**Table of minimum direct gap, energy above the bulk and effective electron mass for sheets that contain tellurium**

Here are calculated minimum direct gap, energy above the bulk and effective electron mass for 17 sheets that contain tellurium. The calculations were done with r2SCAN+rVV10 in VASP.

```
crystal               form  minimum direct gap (eV)  energy above the bulk (J/m²)  electron mass (mₑ)
Bi2Te3            3 layers                    0.799                          0.30               0.096
BiSbTe2S          2 layers                    0.793                          0.30               0.103
BiSbTeSe2         2 layers                    0.908                          0.31               0.109
Bi3SbTe5Se        2 layers                    0.742                          0.30               0.110
SnPbTe2           2 layers                    0.800                          0.47               0.118
SnBiSbTe4     single layer                    0.893                          0.30               0.130
Sb4Te3Se3     single layer                    0.658                          0.31               0.132
Ge2Sb4Te5Se3  single layer                    0.863                          0.36               0.139
ScBiTe2S      single layer                    1.153                          0.44               0.166
WTe2              2 layers                    1.125                          0.38               0.300
InTe              2 layers                    1.495                          0.23               0.315
ScInTe3           2 layers                    0.948                          0.26               0.317
MoTe4Br           2 layers                    1.156                          0.31               0.392
W2TeS3            2 layers                    0.855                          0.42               0.449
ScGeBiTe4     single layer                    1.046                          0.38               0.530
MoTe2             4 layers                    1.103                          0.38               0.531
MoTeSe        single layer                    1.381                          0.40               0.573
```

Minimum direct gap ranges from 0.658 eV for Sb4Te3Se3 up to 1.495 eV for InTe. As a rule, the larger the effective electron mass, the larger the minimum direct gap, although the trend is not strict. W2TeS3 does not fit the trend. Compared with ScBiTe2S, its effective electron mass is larger (0.449 mₑ against 0.166 mₑ), while its minimum direct gap is smaller (0.855 eV against 1.153 eV). I also found MoTe2 and InTe going against it. With 0.531 mₑ against 0.315 mₑ, MoTe2 has a larger effective electron mass than InTe, while its minimum direct gap of 1.103 eV is smaller than that of InTe, which is 1.495 eV.